# Mean nearest-neighbour distance and formation energy of crystals that contain mercury

This entry covers 10 crystals that contain mercury. Their mean nearest-neighbour distance and formation energy were calculated with PBE+D3(BJ), using VASP.

```
crystal,structure,mean nearest-neighbour distance (Å),formation energy (eV/atom)
Hg3As2,Pn-3m,2.8036,0.375
Cd3HgSe4,Pm,2.6526,-0.441
GaHgSeS,P3m1,2.4927,-0.189
CaHg2SnO5,P3m1,2.2906,-1.084
HgSe3N,C2/m,2.0554,0.443
CaHgCl4,P-4m2,2.6339,-1.543
Hg2BiBr,R3m,2.8913,-0.095
HgS,rock salt,2.7496,-0.099
HgPI,R3m,2.5306,-0.009
HgPSe3,C2/m,2.3227,-0.092
```

No clear link between formation energy and mean nearest-neighbour distance appears here.